The table lists the minimum direct gap, ionisation energy and electron affinity of 8 films that contain silicon, calculated with PBE+D3(BJ) in CP2K. The crystal structures were relaxed beforehand with PBEsol.

\begin{tabular}{lrrrrr}
\hline
crystal & crystal structure & film & minimum direct gap (eV) & ionisation energy (eV) & electron affinity (eV) \\
\hline
NaAlSi(100) & P4/nmm & 4.1 Å & 0.4 & 3.39 & 3.0 \\
Si2Ge4Sn3C(100) & Imm2 & 4.0 Å & 0.4 & 4.51 & 4.1 \\
Si2GeC(100) & Pmn2\_1 & 6.6 Å & 0.7 & 4.83 & 4.3 \\
SiGe3Sn2(010) & Cm & 8.4 Å, H-capped & 1.3 & 4.64 & 3.5 \\
SnSiO4(010) & Cmmm & 9.7 Å & 1.4 & 6.93 & 5.6 \\
MgSiN2(110) & I-42d & 4.9 Å & 2.2 & 5.08 & 3.1 \\
SiGeO4(001) & P2\_1/c & 7.0 Å & 2.9 & 7.20 & 4.3 \\
SiC(11-20) & wurtzite & 6.2 Å, H-capped & 3.5 & 5.29 & 1.8 \\
\hline
\end{tabular}

As a rule, though not always, a higher ionisation energy comes with a larger minimum direct gap. Compare Si2GeC(100) and SiGe3Sn2(010): the ionisation energy is higher for Si2GeC(100) (4.83 eV as opposed to 4.64 eV), yet the minimum direct gap of Si2GeC(100) is smaller, at 0.7 eV against 1.3 eV.